# Sheets that contain selenium: calculated mean nearest-neighbour distance and band gap

For 7 sheets that contain selenium I computed mean nearest-neighbour distance and band gap at the PBEsol level in VASP 6.6.1. The table gives the values.

| crystal | mean nearest-neighbour distance (Å) | band gap (eV) |
|---|---|---|
| HfWTe2Se2 | 2.63 | 0.000 |
| ZrHf2SnTe3Se4S | 2.67 | 0.000 |
| Ti2TeSeS2 | 2.47 | 0.000 |
| NbMoTe2Se2 | 2.62 | 0.000 |
| VWSe2S2 | 2.39 | 0.000 |
| ScInSb2Se6 | 2.70 | 0.540 |
| Mo4TeSe2S5 | 2.44 | 1.609 |

Of all the crystals, ScInSb2Se6 has the largest mean nearest-neighbour distance, at 2.70 Å, and VWSe2S2 has the smallest, at 2.39 Å. In this table, knowing the mean nearest-neighbour distance of a crystal tells me little about its band gap.